The outward shift of the neighbours and defect formation energy of 7 aluminium vacancies were calculated with PBE. The program was VASP 6.6.1. The results are in the table.

```
crystal	crystal structure	defect	mean outward shift of neighbours (Å)	defect formation energy (eV)
AlInO3	C2/m	Al vacancy, cell of 29 atoms	0.17	12.019
AlGaIn2P4	Pmm2	Al vacancy, cell of 31 atoms	-0.06	4.873
Al3Ga2InP6	P31m	Al vacancy, cell of 35 atoms	-0.05	4.906
InAlN2	I-42d	Al vacancy, cell of 31 atoms	0.28	9.111
LaYAl2O6	R32	Al vacancy, cell of 39 atoms	0.14	11.596
Al3As2P	Imm2	Al vacancy (next to 3 As and 1 P), cell of 29 atoms	-0.13	4.194
TiTaAl4	Amm2	Al vacancy (site 3 of 4), cell of 35 atoms	-0.03	1.945
```

- Sort the crystals by defect formation energy. The outward shift of the neighbours then mostly grows as well. So a higher defect formation energy tends to mean a larger outward shift of the neighbours.
- Compare the Al vacancy in AlGaIn2P4 and the Al vacancy in TiTaAl4. The defect formation energy is higher for the Al vacancy in AlGaIn2P4, 4.873 eV against 1.945 eV. Still, the outward shift of the neighbours of the Al vacancy in AlGaIn2P4 is smaller, −0.06 Å against −0.03 Å.
- Split the table in two. The 3 crystals that contain phosphorus have a mean defect formation energy of 4.658 eV. The rest have 8.668 eV.

Each defect is neutral. Its energy assumes that atoms are exchanged with the pure elements.